Computed work function and density of states near the Fermi level for a set of films that contain nitrogen

The table below gives the work function and density of states near the Fermi level for 10 films that contain nitrogen. All values were obtained from PBE calculations carried out in SIESTA.

```
crystal        crystal structure                    film  work function (eV)  DOS within 0.2 eV of the Fermi level (states/eV per atom)
Sc2VN3(10-10)              P-3m1                   5.3 Å                 2.6                                                       0.56
ZrHfN(100)                Pmn2_1                   6.6 Å                 2.6                                                       0.83
Zr2CN(11-20)                R-3m                   6.6 Å                 2.7                                                       0.52
HfTiCN(110)               P4/mmm                   6.8 Å                 2.9                                                       0.29
HfTiN2(001)                 Pmmn                  18.7 Å                 3.0                                                       0.47
HfTaN2(11-20)              P-6m2                   4.6 Å                 3.4                                                       0.70
NbN(11-20)                     –  8 Å, Nb at the surface                 3.6                                                       0.54
TaFeN2(11-20)              P-6m2                   4.4 Å                 3.7                                                       0.61
ZrHfNbN3(100)             P2_1/m                   5.6 Å                 4.0                                                       0.54
TaWN2(11-20)               P-6m2                   5.8 Å                 4.2                                                       0.56
```

Averaged over the 3 crystals that contain tantalum, the work function is 3.8 eV, against 3.1 eV for the others. No systematic correlation between the work function and the density of states near the Fermi level is apparent in these data.